## Distance to the site's neighbours and change in volume per atom of point defects in crystals that contain arsenic: calculated values

Below are the distance to the site's neighbours and change in volume per atom of 8 point defects in crystals that contain arsenic, all calculated with GFN1-xTB using tblite.

```
crystal     crystal structure                                                defect  mean distance to neighbours (Å)  change in volume (%)
Al2Ga2As3P               P3m1                                              8.33% Te                           2.6614                 2.972
Al5GaAs3P3               P3m1                                               8.33% S                           2.4304                 1.009
Al2GaAs3                 P3m1                                              11.1% Si                           2.3725                 0.421
Ga2AsP                     Cm  11.1% Se, −0.75% biaxial strain in the (11-20) plane                           2.5554                 1.839
AlGa2As3                   Cm                            Mg-doped, cell of 24 atoms                           2.5022                 0.588
GaAl3As4                   Cm                            Si-doped, cell of 32 atoms                           2.3577                 0.193
GaAlAs2                   R3m                            Mg-doped, cell of 28 atoms                           2.5235                 0.568
Ga8SbAs7                  R3m                            Pb-doped, cell of 48 atoms                           2.7949                 1.578
```

Where the distance to the site's neighbours is larger, the change in volume per atom is mostly larger too. The tendency does not hold for Mg-doped GaAlAs2 and Al5GaAs3P3 with 8.33% S. With 2.5235 Å against 2.4304 Å, Mg-doped GaAlAs2 has the larger distance to the site's neighbours, but its change in volume per atom, 0.568 %, is smaller than that of Al5GaAs3P3 with 8.33% S, 1.009 %. At the top of the change in volume per atom range is Al2Ga2As3P with 8.33% Te with 2.972 %, and at the bottom is Si-doped GaAl3As4 with 0.193 %.